Change in volume per atom, distance to the site's neighbours and maximum gap near the Fermi level of antimony-doped crystals

Each row is one of 18 antimony-doped crystals. The columns give the change in volume per atom, distance to the site's neighbours and maximum gap near the Fermi level. These are calculated values (PBEsol, the unnamed code).

```
crystal       crystal structure                                                              defect  change in volume (%)  mean distance to neighbours (Å)  max. gap near the Fermi level (eV)
ZnCd3HgTe5                   Cm                                          Sb-doped, cell of 30 atoms                 1.979                             3.00                                0.65
Li3Bi                     Fm-3m                                          Sb-doped, cell of 32 atoms                -0.931                             2.84                                0.38
Mg2Cd3Te3Se2                 Cm                                          Sb-doped, cell of 30 atoms                -0.212                             2.76                                0.72
Cd3TeSe2                 Cmc2_1                                          Sb-doped, cell of 36 atoms                 0.920                             2.74                                0.28
MgHgTeSe                    R3m                                          Sb-doped, cell of 28 atoms                 0.937                             2.73                                0.35
ZnSiP2                    I-42d                                          Sb-doped, cell of 40 atoms                 1.958                             2.67                                0.59
AlAgHg2S4                 I-42m                                          Sb-doped, cell of 32 atoms                 2.095                             2.66                                0.71
Na2Ge3P3                   C2/m                                          Sb-doped, cell of 48 atoms                 1.149                             2.65                                1.01
AlGaAsP                      Pm                                          Sb-doped, cell of 48 atoms                 1.464                             2.59                                1.06
Al4SeC2S                    I-4                                          Sb-doped, cell of 64 atoms                 0.902                             2.58                                0.71
MgCu2SiS4                Pmn2_1                                          Sb-doped, cell of 32 atoms                 3.304                             2.51                                1.19
MgZnO2                     C2/m                                          Sb-doped, cell of 24 atoms                 7.810                             2.29                                1.06
TiSiC2                      R3m  Sb-doped, −1% biaxial strain in the (0001) plane, cell of 64 atoms                 0.761                             2.09                                1.18
SiGe5N8                      Pm                                          Sb-doped, cell of 28 atoms                 2.744                             2.05                                1.31
GeSn3O8                    C2/m                                          Sb-doped, cell of 48 atoms                 0.951                             2.02                                0.67
SiGeSn2O8                    P2                                          Sb-doped, cell of 48 atoms                 2.830                             1.99                                1.64
SiGeO4                       C2                                          Sb-doped, cell of 36 atoms                 1.460                             1.98                                1.94
SrTiO3                   I4/mcm                                          Sb-doped, cell of 40 atoms                 1.249                             1.97                                2.21
```

The maximum gap near the Fermi level spans from 0.28 eV for Sb-doped Cd3TeSe2 to 2.21 eV for Sb-doped SrTiO3. Crystals with a larger distance to the site's neighbours tend to have a smaller maximum gap near the Fermi level. Not all crystals follow it. Sb-doped AlGaAsP has a larger distance to the site's neighbours than Sb-doped GeSn3O8, 2.59 Å versus 2.02 Å. Its maximum gap near the Fermi level, however, is larger: 1.06 eV versus 0.67 eV. Take the 5 crystals that contain oxygen. On average, their maximum gap near the Fermi level is 1.50 eV. The other crystals average 0.78 eV. The distance to the site's neighbours of Sb-doped GeSn3O8 is 2.02 Å. That of Sb-doped SiGeSn2O8 is 1.99 Å, almost the same. Still, their maximum gap near the Fermi level values differ clearly: 0.67 eV and 1.64 eV.